# Calculated mean nearest-neighbour distance, minimum direct gap, electron affinity and ionisation energy for a set of films with (11-20) faces

The table below lists the mean nearest-neighbour distance, minimum direct gap, electron affinity and ionisation energy of 15 films with (11-20) faces. All values were calculated with PBEsol in the unnamed code.

| crystal | crystal structure | film | mean nearest-neighbour distance (Å) | minimum direct gap (eV) | electron affinity (eV) | ionisation energy (eV) |
|---|---|---|---|---|---|---|
| ZnCdTe2(11-20) | P3m1 | 6.6 Å | 2.6337 | 1.99 | 3.5 | 5.5 |
| HgZnTe2(11-20) | R3m | 4.4 Å | 2.6115 | 1.75 | 3.5 | 5.2 |
| ZnTe(11-20) | P6_422 | 5.0 Å | 2.5780 | 1.02 | 3.8 | 4.8 |
| NaBiS2(11-20) | R-3m | 4.0 Å | 2.5687 | 2.54 | 2.6 | 4.9 |
| In2S3(11-20) | R-3c | 13.1 Å | 2.5268 | 0.47 | 5.7 | 6.2 |
| Ga4SbAsP2(11-20) | R3m | 8.0 Å | 2.3992 | 1.29 | 4.1 | 5.0 |
| Al2GaAs2P(11-20) | P3m1 | 7.9 Å | 2.3862 | 1.37 | 4.3 | 5.4 |
| Al2GaInP4(11-20) | R3m | 5.9 Å | 2.3628 | 0.51 | 5.0 | 5.6 |
| Mg2Zn2CdS5(11-20) | R3m | 5.9 Å | 2.3273 | 2.57 | 3.5 | 6.1 |
| ZnS(11-20) | R3m | 5.7 Å | 2.2615 | 2.65 | 3.5 | 6.1 |
| CaZnO2(11-20) | R-3m | 8.0 Å | 2.1297 | 1.42 | 2.7 | 4.0 |
| MgO(11-20) | P6_3/mmc | 5.2 Å | 1.9811 | 3.03 | 2.3 | 5.4 |
| Li2NbBiO6(11-20) | R-3 | 5.2 Å | 1.9377 | 1.29 | 5.5 | 6.8 |
| AlInCO(11-20) | P3m1 | 6.9 Å | 1.9170 | 0.36 | 4.8 | 4.9 |
| MgGeN2(11-20) | P3m1 | 6.4 Å | 1.8488 | 1.11 | 4.0 | 5.1 |

Crystals with a larger minimum direct gap generally have a smaller electron affinity, although the relation is not strict. Al2GaAs2P(11-20) and ZnTe(11-20) do not follow the tendency. The minimum direct gap is 1.37 eV for Al2GaAs2P(11-20) and 1.02 eV for ZnTe(11-20), so larger for Al2GaAs2P(11-20), while the electron affinity of Al2GaAs2P(11-20) (4.3 eV) is larger than that of ZnTe(11-20) (3.8 eV). Of all the entries, MgO(11-20) shows the largest minimum direct gap (3.03 eV), while AlInCO(11-20) shows the smallest minimum direct gap (0.36 eV).